### Calculated density of states near the Fermi level, maximum shift of a host atom and defect formation energy for point defects in crystals that contain indium

Calculated density of states near the Fermi level, maximum shift of a host atom and defect formation energy for 13 point defects in crystals that contain indium. Method PBEsol, program unnamed.

```json
[
  {"crystal": "Hf2InN", "crystal structure": "P6_3/mmc", "defect": "In interstitial, cell of 33 atoms", "DOS within 0.4 eV of the Fermi level (states/eV per atom)": 0.352, "max. shift of a host atom (Å)": 0.9, "defect formation energy (eV)": 5.2},
  {"crystal": "Ca2In8Ag", "crystal structure": "P4/mmm", "defect": "Ca vacancy, cell of 32 atoms", "DOS within 0.4 eV of the Fermi level (states/eV per atom)": 0.433, "max. shift of a host atom (Å)": 0.2, "defect formation energy (eV)": 1.8},
  {"crystal": "In5CuSe8", "crystal structure": "F-43m", "defect": "Cu-on-In antisite (4-fold site), cell of 28 atoms", "DOS within 0.4 eV of the Fermi level (states/eV per atom)": 0.465, "max. shift of a host atom (Å)": 0.2, "defect formation energy (eV)": 1.7},
  {"crystal": "Al3InSbAs2P", "crystal structure": "Amm2", "defect": "Sb-on-P antisite, cell of 32 atoms", "DOS within 0.4 eV of the Fermi level (states/eV per atom)": 0.369, "max. shift of a host atom (Å)": 0.2, "defect formation energy (eV)": 1.1},
  {"crystal": "InAg6Sn", "crystal structure": "P4/mmm", "defect": "In vacancy, cell of 31 atoms", "DOS within 0.4 eV of the Fermi level (states/eV per atom)": 0.314, "max. shift of a host atom (Å)": 0.1, "defect formation energy (eV)": 1.1},
  {"crystal": "In2Ag9Sn", "crystal structure": "Cmmm", "defect": "Ag vacancy (site 2 of 4), cell of 23 atoms", "DOS within 0.4 eV of the Fermi level (states/eV per atom)": 0.319, "max. shift of a host atom (Å)": 0.1, "defect formation energy (eV)": 0.6},
  {"crystal": "GaInSb2", "crystal structure": "Cm", "defect": "Sb-on-In antisite, cell of 36 atoms", "DOS within 0.4 eV of the Fermi level (states/eV per atom)": 0.411, "max. shift of a host atom (Å)": 0.1, "defect formation energy (eV)": 0.3},
  {"crystal": "RbIn2Au4", "crystal structure": "I4/mcm", "defect": "In-on-Au antisite, cell of 28 atoms", "DOS within 0.4 eV of the Fermi level (states/eV per atom)": 0.359, "max. shift of a host atom (Å)": 0.2, "defect formation energy (eV)": 0.1},
  {"crystal": "GaInP2", "crystal structure": "R-3m", "defect": "Ga-on-P antisite, cell of 28 atoms", "DOS within 0.4 eV of the Fermi level (states/eV per atom)": 0.334, "max. shift of a host atom (Å)": 0.4, "defect formation energy (eV)": -0.1},
  {"crystal": "LiIn2Ru", "crystal structure": "Heusler", "defect": "Ru vacancy, cell of 31 atoms", "DOS within 0.4 eV of the Fermi level (states/eV per atom)": 0.439, "max. shift of a host atom (Å)": 0.1, "defect formation energy (eV)": -0.2},
  {"crystal": "Ga2In2Te5S", "crystal structure": "Cm", "defect": "S-on-Te antisite (next to 1 Ga and 2 In), cell of 30 atoms", "DOS within 0.4 eV of the Fermi level (states/eV per atom)": 0.099, "max. shift of a host atom (Å)": 0.2, "defect formation energy (eV)": -0.5},
  {"crystal": "InBP2", "crystal structure": "P3m1", "defect": "In-on-B antisite, cell of 36 atoms", "DOS within 0.4 eV of the Fermi level (states/eV per atom)": 0.145, "max. shift of a host atom (Å)": 0.5, "defect formation energy (eV)": -0.9},
  {"crystal": "Nb15In", "crystal structure": "Pm-3m", "defect": "O interstitial, cell of 33 atoms", "DOS within 0.4 eV of the Fermi level (states/eV per atom)": 0.986, "max. shift of a host atom (Å)": 0.4, "defect formation energy (eV)": -3.5}
]
```

In this set, density of states near the Fermi level does not follow defect formation energy in any clear way. Defect energies: neutral defects, atoms exchanged with the pure elements.